We ran PBE in VASP on 18 crystals of two elements. What came out is the elastic constant C12, Young's modulus and elastic constant C13 you see in the table.

```
crystal	structure	C12 (GPa)	Young's modulus (GPa)	C13 (GPa)
SnSe2	I-42d	0	15.2	11.02
Li3As	P6/mmm	10	32.2	-0.15
SnO2	R32	14	15.2	23.86
Bi3Sb5	R3m	24	50.9	20.37
GaBi	P4/mmm	25	23.2	40.47
MgIn3	P4/mmm	26	28.5	28.65
MgCd3	P-6m2	34	25.5	36.65
Mg3Sb2	P-3m1	37	43.9	21.19
HgSe	wurtzite	37	36.5	28.00
MnS	R-3m	47	106.1	52.31
FeNi	P4/mmm	57	228.9	141.93
FeSe	NiAs type	59	94.7	45.98
FeCu3	P4/mmm	73	144.2	117.72
PtBi	NiAs type	94	81.5	76.64
ZnO	P6_3mc	110	112.5	89.03
Co2Ag	CdI2 type	111	165.0	77.91
TaP	P-62m	140	150.3	116.84
NbCu	NiAs type	155	77.8	119.49
```

There are 3 crystals here that contain iron. On average their Young's modulus is 155.9 GPa, against 64.3 GPa for the remaining ones. Now compare the elastic constant C12 with the Young's modulus. A higher elastic constant C12 mostly comes with a higher Young's modulus. The trend isn't perfect. Compare NbCu with FeNi. Elastic constant C12: 155 GPa and 57 GPa. Young's modulus: 77.8 GPa and 228.9 GPa. So NbCu has the higher elastic constant C12, but its Young's modulus is lower.